Crystals that contain oxygen: formation energy and band gap

Calculation setup: PBEsol, code Quantum ESPRESSO 7.5. The table gives formation energy and band gap for 7 crystals that contain oxygen. Mean atomic mass comes from the formula alone, not from the calculations.

```
crystal     structure  formation energy (eV/atom)  mean atomic mass (u)  band gap (eV)
Ba2CaPbO       P4/mmm                      −1.445                 107.6            0.0
HfWSn2O8         Pmmm                      −2.145                  60.6            0.0
LaAlO3           Cmcm                      −3.338                  42.8            4.4
LaScAl2O6          R3                      −3.327                  33.4            4.5
Ti2GaCuO6          R3                      −2.361                  32.5            1.0
NbV3O8           P2/m                      −2.518                  31.1            0.0
Ca3ZrTi2O9     P4/mmm                      −3.170                  30.1            1.6
```

Crystals with a larger band gap tend to have a lower formation energy, though not without exceptions. The tendency breaks for LaScAl2O6 and LaAlO3. Although the band gap of LaScAl2O6 (4.5 eV) is larger than that of LaAlO3 (4.4 eV), the formation energy of LaScAl2O6 (−3.327 eV/atom) is higher than that of LaAlO3 (−3.338 eV/atom).